This table holds calculated formation energy, minimum direct gap and mean nearest-neighbour distance for 10 crystals of space group C2/m. The method is r2SCAN, the program VASP.

```
crystal    formation energy (eV/atom)  minimum direct gap (eV)  mean nearest-neighbour distance (Å)
ScCN                          −0.7371                      1.5                                 1.63
Sc3Al2N5                      −1.8003                      1.8                                 2.08
AlGaCu2O4                     −1.9279                      1.9                                 1.88
In6Br5Cl                      −0.8172                      1.3                                 3.37
ZrGe3O8                       −2.2593                      2.7                                 1.91
Tl6Br5Cl                      −1.0770                      2.3                                 3.40
Pb4TeSe2S                     −0.6180                      0.8                                 3.07
Ba2TaBiO6                     −2.8090                      2.9                                 2.17
ScAl5N6                       −1.5660                      3.8                                 2.00
NbCuS3                        −0.6892                      0.5                                 2.22
```

The formation energy mostly falls as the minimum direct gap rises: a larger minimum direct gap tends to mean a lower formation energy. Exceptions exist. For Tl6Br5Cl, the minimum direct gap is 2.3 eV and the formation energy −1.0770 eV/atom, for Sc3Al2N5 they are 1.8 eV and −1.8003 eV/atom, so the minimum direct gap of Tl6Br5Cl is larger while its formation energy is higher. The tendency also fails for ScAl5N6 and AlGaCu2O4: with 3.8 eV against 1.9 eV, ScAl5N6 has a larger minimum direct gap, while its formation energy of −1.5660 eV/atom is higher than AlGaCu2O4's −1.9279 eV/atom. ScAl5N6 has the largest minimum direct gap, 3.8 eV, and NbCuS3 the smallest, 0.5 eV.